Calculations with r2SCAN, run in the unnamed code, provide the volume per atom and density of the 15 crystals that contain mercury listed below. The column for mean atomic mass follows from the formula of each crystal and does not depend on the calculations.

| crystal | structure | mean atomic mass (u) | volume per atom (Å³) | density (g/cm³) |
|---|---|---|---|---|
| Hg2S | P6/mmm | 144.41 | 23.82 | 10.1 |
| HgTe | P4/mmm | 164.09 | 27.48 | 9.9 |
| HgTe | I-4m2 | 164.09 | 27.99 | 9.7 |
| HgTe | NiAs type | 164.09 | 28.70 | 9.5 |
| HgSb | WC type | 161.18 | 28.43 | 9.4 |
| HgS | rock salt | 116.33 | 20.96 | 9.2 |
| HgSb2 | fluorite | 148.04 | 29.98 | 8.2 |
| Hg4S3O | P-43m | 114.32 | 23.71 | 8.0 |
| HgP | zinc blende | 115.78 | 24.68 | 7.8 |
| HgTe | wurtzite | 164.09 | 35.58 | 7.7 |
| MgHgO2 | P-4m2 | 64.22 | 14.46 | 7.4 |
| BeHg3Te4 | I-42m | 140.15 | 31.66 | 7.4 |
| HgBr2 | rutile | 120.13 | 32.77 | 6.1 |
| Cd3HgS4 | I-42m | 83.26 | 25.55 | 5.4 |
| HgC2S2N2 | C2/m | 45.25 | 20.51 | 3.7 |

- Among the crystals in the table, HgTe (wurtzite) has the largest volume per atom, at 35.58 Å³, while MgHgO2 has the smallest, at 14.46 Å³.
- As a rule, those crystals whose mean atomic mass is higher also have a volume per atom that is larger.
- An exception is HgTe (P4/mmm) compared with HgBr2. Its mean atomic mass is higher: 164.09 u versus 120.13 u. Its volume per atom is smaller: 27.48 Å³ versus 32.77 Å³.
- For the 5 crystals that contain tellurium, the volume per atom averages 30.28 Å³. The other crystals have a mean value of 24.49 Å³.